# Calculated minimum direct gaps for crystals of space group P4mm

Listed here are 8 crystals of space group P4mm with their minimum direct gaps, as calculated with PBE0@PBE in GPAW. Before these calculations I relaxed the crystal structures with a different method, PBE. The mean atomic mass in the table is not a result of the calculations. It follows directly from the formula.

```
crystal      minimum direct gap (eV)  mean atomic mass (u)
HfSnPb2O6                      4.563                  80.8
Na2TaNbO6                      5.113                  41.6
K2Ca2BiAs                      2.148                  73.7
LiAg3Br2Cl2                    4.689                  70.2
SrZrO3                         6.324                  45.4
WMoO6                          2.374                  47.0
K2TaNbO6                       4.951                  44.8
ZrPbSeO2                       3.917                  81.9
```

I see a general tendency for the mean atomic mass to be lower in crystals whose minimum direct gap is larger. The mean atomic mass of HfSnPb2O6 is higher than that of WMoO6 (80.8 u against 47.0 u), even though HfSnPb2O6 has the larger minimum direct gap (4.563 eV against 2.374 eV). I also find the tendency broken by ZrPbSeO2 and K2Ca2BiAs. The minimum direct gap of ZrPbSeO2 is larger, 3.917 eV compared with 2.148 eV for K2Ca2BiAs, but its mean atomic mass is higher, at 81.9 u against 73.7 u. The minimum direct gap ranges from 2.148 eV for K2Ca2BiAs to 6.324 eV for SrZrO3.